## Computed mean nearest-neighbour distance and formation energy across a set of crystals that contain selenium

Using UPET 0.3.1, the mean nearest-neighbour distance and formation energy of the 14 crystals that contain selenium collected in this table were computed with PET-MAD-S 1.6+D3(BJ). The column of mean atomic masses is derived from the formulas rather than computed.

| crystal | mean nearest-neighbour distance (Å) | formation energy (eV/atom) | mean atomic mass (u) |
|---|---|---|---|
| BiSbTe2Se (C2/m) | 2.9550 | −0.2909 | 133.0 |
| CdHg4Se5 (R3m) | 2.6607 | −0.3464 | 131.0 |
| W4Te3Se5 (P3m1) | 2.5835 | −0.3946 | 126.1 |
| Cs2HgSe2 (Pbam) | 2.9249 | −1.0564 | 124.9 |
| CdPbSe2 (P3m1) | 2.7161 | −0.5562 | 119.4 |
| BiSb3Te2Se4 (Cm) | 2.8463 | −0.2460 | 114.5 |
| W2Se3S (C2/m) | 2.4646 | −0.7229 | 106.1 |
| WSeS (Cm) | 2.4452 | −0.8161 | 98.3 |
| In4Se3S (P-6m2) | 2.6130 | −0.6879 | 91.0 |
| AlIn3Se4 (P1) | 2.5476 | −0.7078 | 85.9 |
| SnSeS (Cm) | 2.6077 | −0.5101 | 76.6 |
| WMoSeS3 (Cm) | 2.4235 | −0.9590 | 75.8 |
| Zn2GeSe4 (I-42m) | 2.3914 | −0.6160 | 74.2 |
| AlGaSe3 (Cm) | 2.4216 | −0.7631 | 66.7 |

With 2.9550 Å, BiSbTe2Se shows the largest mean nearest-neighbour distance in the table, while the smallest mean nearest-neighbour distance, 2.3914 Å, belongs to Zn2GeSe4. Crystals with a higher mean atomic mass tend to have a larger mean nearest-neighbour distance as well. This does not hold for W4Te3Se5 compared with BiSb3Te2Se4. With a higher mean atomic mass, 126.1 u versus 114.5 u, W4Te3Se5 nonetheless has a smaller mean nearest-neighbour distance, 2.5835 Å versus 2.8463 Å.